**Calculated density of states near the Fermi level, density and volume per atom for crystals of three elements**

Below you'll find density of states near the Fermi level, density and volume per atom for 13 crystals of three elements. These are calculated values. I used the unnamed code with r2SCAN. I didn't calculate the mean atomic mass. It's taken from the formula of each crystal.

```
crystal            DOS within 0.2 eV of the Fermi level (states/eV per atom)  mean atomic mass (u)  density (g/cm³)  volume per atom (Å³)
Nb2VNi (Ama2)                                                          1.283                 73.86              8.2                 15.05
Ta2Al5Pt (P4/mmm)                                                      0.761                 86.49              9.1                 15.83
TaAl4W (P4/mmm)                                                        0.709                 78.79              8.3                 15.71
HfTaC (R3m)                                                            0.585                123.82             13.7                 15.00
TiAlC2 (P4/mmm)                                                        0.518                 24.72              4.1                  9.97
Pd4SiGe (P-6m2)                                                        0.436                 87.73             10.0                 14.52
NbVC2 (R-3m)                                                           0.426                 41.97              6.9                 10.11
HfTi3N4 (C2/m)                                                         0.405                 47.26              7.8                 10.08
VSiGe (P4/nmm)                                                         0.396                 50.55              6.2                 13.53
In3Cu2Ag5 (Pm)                                                         0.304                101.09              9.1                 18.47
TaWTe8 (P422)                                                          0.303                138.56              7.7                 30.05
InCu4Sn (F-43m)                                                        0.230                 81.29              9.0                 15.02
ScSbS2 (C2/c)                                                          0.144                 57.71              4.0                 23.83
```

There is a rough trend. A larger volume per atom mostly comes with a higher mean atomic mass. HfTaC and ScSbS2 are a counterexample. With 23.83 Å³ against 15.00 Å³, ScSbS2 has the larger volume per atom. But its mean atomic mass is lower: 57.71 u, against 123.82 u for HfTaC.